## The Debye temperature, elastic constant C11, maximum zone-centre phonon frequency without LO shift and Poisson's ratio of crystals of four elements

In this section we look at 13 crystals of four elements, whose Debye temperature, elastic constant C11, maximum zone-centre phonon frequency without LO shift and Poisson's ratio were calculated with SevenNet-l3i5 in SevenNet 0.13.0 and are given in the table below.

```json
[
  {"crystal": "LuScAl2O6 (P3m1)", "elastic Debye temperature (K)": 441.7, "C11 (GPa)": 292, "max. phonon at Γ, no LO shift (cm⁻¹)": 850.86, "Poisson's ratio": 0.260},
  {"crystal": "HfNb2V2N5 (I4mm)", "elastic Debye temperature (K)": 483.2, "C11 (GPa)": 415, "max. phonon at Γ, no LO shift (cm⁻¹)": 650.68, "Poisson's ratio": 0.366},
  {"crystal": "Zr3HfTi2N6 (P-3m1)", "elastic Debye temperature (K)": 594.3, "C11 (GPa)": 413, "max. phonon at Γ, no LO shift (cm⁻¹)": 577.48, "Poisson's ratio": 0.288},
  {"crystal": "Zr2HfNb2N5 (I4mm)", "elastic Debye temperature (K)": 500.6, "C11 (GPa)": 407, "max. phonon at Γ, no LO shift (cm⁻¹)": 513.42, "Poisson's ratio": 0.331},
  {"crystal": "ZrMo3CN3 (P3m1)", "elastic Debye temperature (K)": 540.9, "C11 (GPa)": 482, "max. phonon at Γ, no LO shift (cm⁻¹)": 602.90, "Poisson's ratio": 0.365},
  {"crystal": "Cs2HgPBr6 (P4/mmm)", "elastic Debye temperature (K)": 158.5, "C11 (GPa)": 53, "max. phonon at Γ, no LO shift (cm⁻¹)": 216.24, "Poisson's ratio": 0.299},
  {"crystal": "Nb2AlCN2 (I4mm)", "elastic Debye temperature (K)": 627.0, "C11 (GPa)": 376, "max. phonon at Γ, no LO shift (cm⁻¹)": 650.42, "Poisson's ratio": 0.318},
  {"crystal": "HfTaSiC (R3m)", "elastic Debye temperature (K)": 358.6, "C11 (GPa)": 265, "max. phonon at Γ, no LO shift (cm⁻¹)": 548.58, "Poisson's ratio": 0.302},
  {"crystal": "Al5Ni2Cu2Pt (P3m1)", "elastic Debye temperature (K)": 326.0, "C11 (GPa)": 191, "max. phonon at Γ, no LO shift (cm⁻¹)": 380.38, "Poisson's ratio": 0.374},
  {"crystal": "La2MgGeO6 (P4/mmm)", "elastic Debye temperature (K)": 540.0, "C11 (GPa)": 292, "max. phonon at Γ, no LO shift (cm⁻¹)": 701.51, "Poisson's ratio": 0.264},
  {"crystal": "Al2GaIn2P5 (R3m)", "elastic Debye temperature (K)": 364.8, "C11 (GPa)": 114, "max. phonon at Γ, no LO shift (cm⁻¹)": 417.01, "Poisson's ratio": 0.261},
  {"crystal": "Sr3Nb2SnO9 (P4/mmm)", "elastic Debye temperature (K)": 492.7, "C11 (GPa)": 315, "max. phonon at Γ, no LO shift (cm⁻¹)": 639.19, "Poisson's ratio": 0.300},
  {"crystal": "ZrHfCN (P3m1)", "elastic Debye temperature (K)": 501.1, "C11 (GPa)": 411, "max. phonon at Γ, no LO shift (cm⁻¹)": 720.42, "Poisson's ratio": 0.283}
]
```

In the table, ZrMo3CN3 has the highest elastic constant C11 and Cs2HgPBr6 the lowest, with values of 482 GPa and 53 GPa respectively. In most cases, a crystal with a higher elastic constant C11 also has a higher Debye temperature, though this should be read as a tendency rather than a strict rule.

Looking closely, HfNb2V2N5 and Nb2AlCN2 do not fit the pattern. The elastic constant C11 is 415 GPa for HfNb2V2N5 and 376 GPa for Nb2AlCN2, while the Debye temperature is 483.2 K for HfNb2V2N5 and 627.0 K for Nb2AlCN2, so the Debye temperature of HfNb2V2N5 is lower. If we separate out the 6 crystals that contain nitrogen, their mean elastic constant C11 comes to 417 GPa, compared with 217 GPa for the others.